PBEsol calculations in VASP give the work function, density of states near the Fermi level and mean nearest-neighbour distance shown below for 8 films that contain fluorine.

```
crystal	crystal structure	film	work function (eV)	DOS within 0.2 eV of the Fermi level (states/eV per atom)	mean nearest-neighbour distance (Å)
Li2AgF6(100)	P4_2/mnm	4.7 Å	8.5	0.625	1.89
BaAgF6(11-20)	R-3m	11.3 Å	7.8	0.460	2.08
CuF2(010)	P2_1/c	9.3 Å	7.3	0.891	1.91
ZnCdNF(11-20)	P3m1	8.5 Å	4.7	0.174	2.04
Cd2NF(11-20)	R-3m	3.5 Å	4.6	0.348	2.21
NbSbF(11-20)	R3m	6.1 Å	4.6	0.378	2.30
Ag2F(11-20)	CdI2 type	7.4 Å	4.4	0.131	2.41
TiOF(0001)	R-3m	11.5 Å	4.0	0.717	2.09
```

- Broadly, a crystal with a larger work function has a smaller mean nearest-neighbour distance.
- Compared with TiOF(0001), NbSbF(11-20) has a larger work function (4.6 eV, 4.0 eV) and still a larger mean nearest-neighbour distance (2.30 Å, 2.09 Å).
- With 8.5 eV, Li2AgF6(100) tops the table in work function. At the bottom is TiOF(0001), with 4.0 eV.